### Values of band gaps for a set of crystals that contain germanium

For 10 crystals that contain germanium I calculated the band gaps with HSE06, using VASP, and the following table sets out the results. The structures used here were not relaxed with the same method. They had been relaxed with r2SCAN first. The mean atomic mass is listed for reference. It was not computed. It is fixed by the formula.

| crystal | structure | mean atomic mass (u) | band gap (eV) |
|---|---|---|---|
| Sc2GeO5 | C2/c | 30.32 | 6.20 |
| HfSi3Ge2N8 | Cc | 37.15 | 4.53 |
| Si5Ge3 | Pmm2 | 44.79 | 0.93 |
| Pd2Si3Ge | Pn-3m | 61.62 | 0.00 |
| ZnGeAs2 | I-42d | 71.96 | 1.05 |
| ZnAg2GeSe2S2 | Fmm2 | 71.98 | 1.07 |
| MgGeSbAs | Ama2 | 73.40 | 0.00 |
| Pd2SiGe | P2_1 | 78.39 | 0.00 |
| RuMo3Ge4 | R3 | 84.93 | 0.00 |
| Sc2Au2GeSn | P-4m2 | 112.53 | 0.41 |

A rough rule holds in this set. A larger band gap tends to come with a lower mean atomic mass. Treat it as a tendency only. The trend does not hold for every pair. Compare Sc2Au2GeSn with Pd2Si3Ge. The band gap of Sc2Au2GeSn is 0.41 eV, that of Pd2Si3Ge is 0.00 eV. But the mean atomic mass of Sc2Au2GeSn is higher, at 112.53 u against 61.62 u. ZnAg2GeSe2S2 and Si5Ge3 likewise go against the tendency. With 1.07 eV, ZnAg2GeSe2S2 has a larger band gap than Si5Ge3, which has 0.93 eV. But the mean atomic mass of ZnAg2GeSe2S2 is higher: 71.98 u, compared with 44.79 u for Si5Ge3.